Table of calculated density of states near the Fermi level and work function for films that contain carbon

For 7 films that contain carbon, the density of states near the Fermi level and work function were calculated with PBE using SIESTA. The results are collected in the following table. Prior to these calculations, all structures were relaxed with PBEsol.

| crystal | crystal structure | film | DOS within 0.2 eV of the Fermi level (states/eV per atom) | work function (eV) |
|---|---|---|---|---|
| Si4C(010) | C2/m | 7.0 Å | 0.157 | 4.49 |
| Nb2CN(10-10) | R-3m | 5.4 Å | 0.448 | 3.92 |
| TiTaC2(11-20) | R-3m | 7.7 Å | 0.356 | 3.60 |
| Hf2CO(10-10) | R-3m | 4.7 Å | 0.442 | 3.41 |
| HfTaC2(11-20) | R-3m | 8.0 Å | 0.272 | 3.41 |
| HfTa2V2C5(010) | Immm | 4.4 Å | 0.356 | 3.15 |
| Hf2TiC3(001) | Immm | 9.6 Å | 0.249 | 2.82 |

The largest work function in the table belongs to Si4C(010) (4.49 eV), the smallest to Hf2TiC3(001) (2.82 eV). In this table, the work function shows no clear dependence on the density of states near the Fermi level. The 4 crystals that contain hafnium have a mean work function of 3.20 eV, compared with 4.00 eV for the remaining ones.